For 10 aluminium-doped crystals, the change in volume per atom, substitution energy and distance to the site's neighbours were calculated with MACE-MPA-0 using MACE, and the results are collected in the table below.

| crystal | crystal structure | defect | change in volume (%) | substitution energy (eV) | mean distance to neighbours (Å) |
|---|---|---|---|---|---|
| VB2 | P6/mmm | Al-doped, cell of 24 atoms | 4.99 | 3.575 | 1.9098 |
| ScNi2 | cubic Laves | Al-doped, cell of 24 atoms | 1.44 | -0.332 | 2.4330 |
| TaSiC2 | R3m | Al-doped, cell of 28 atoms | 1.17 | -0.333 | 2.0984 |
| Si3Ge2 | Cm | Al-doped, cell of 30 atoms | 0.87 | 0.313 | 2.4634 |
| TiSi2 | Cmcm | Al-doped, cell of 30 atoms | 0.22 | 0.263 | 2.7704 |
| GaAg3 | Cu3Au type | Al-doped, cell of 32 atoms | -0.31 | -0.131 | 2.8996 |
| SiGe5N8 | I-4 | Al-doped, cell of 28 atoms | -0.65 | -1.970 | 1.8825 |
| CuSn | NiAs type | Al-doped, cell of 32 atoms | -1.31 | 0.091 | 2.6491 |
| GeSn5 | Cm | Al-doped, cell of 24 atoms | -1.45 | 0.220 | 2.6975 |
| TiSiO4 | P2 | Al-doped, cell of 36 atoms | -1.80 | 1.996 | 1.7571 |

Al-doped VB2 has the highest substitution energy in the table, at 3.575 eV, whereas the lowest substitution energy belongs to Al-doped SiGe5N8, at -1.970 eV. Knowing the substitution energy of a crystal in this table tells us little about its distance to the site's neighbours. The defect energies are for neutral defects, with atoms exchanged with the pure elements.